Crystals that contain lead compared by volume per atom and minimum direct gap

This table summarises the volume per atom and minimum direct gap of 14 crystals that contain lead. The values are not measured but were calculated with rev-vdW-DF2 in VASP. The column of mean atomic mass is obtained from the formula of each crystal rather than from the calculations.

```
crystal	structure	volume per atom (Å³)	minimum direct gap (eV)	mean atomic mass (u)
SnPbO2	Pmn2_1	19.0	1.685	89.5
BaPbO2	Pma2	20.0	1.745	94.1
PbIBr	R3m	39.1	2.317	138.0
CdPbI4	P2/m	39.2	2.341	137.9
TiPbBr6	P312	32.8	1.420	91.8
PbBr2	CdI2 type	35.3	2.389	122.3
PbSe	P6_3/mmc	36.0	1.127	143.1
PbF2	Pnma	16.0	4.543	81.7
InPb2PO6	Pmm2	13.7	1.259	65.6
TiPbSO2	P4/mmm	15.4	0.237	63.8
LaNbPb2O6	Pmm2	17.4	2.014	74.2
PbCl2	P6_3mc	30.3	3.020	92.7
SnPb3S4	P4mm	25.7	0.791	108.6
PbI2	Cmce	43.3	2.184	153.7
```

At the extremes of the table are PbI2, whose volume per atom of 43.3 Å³ is the largest volume per atom listed, and InPb2PO6, whose volume per atom of 13.7 Å³ is the smallest volume per atom. A larger volume per atom is, for the most part, accompanied by a higher mean atomic mass. CdPbI4 departs from this trend. Its volume per atom is larger than that of PbSe (39.2 Å³ against 36.0 Å³), yet its mean atomic mass is lower (137.9 u against 143.1 u). The comparison of TiPbBr6 with BaPbO2 likewise departs from the trend. Here TiPbBr6 exhibits the larger volume per atom (32.8 Å³ versus 20.0 Å³), yet its mean atomic mass of 91.8 u is lower than the 94.1 u found for BaPbO2.

Calculations of this kind do not establish whether all of these crystals can be made, and some of them exist only on paper.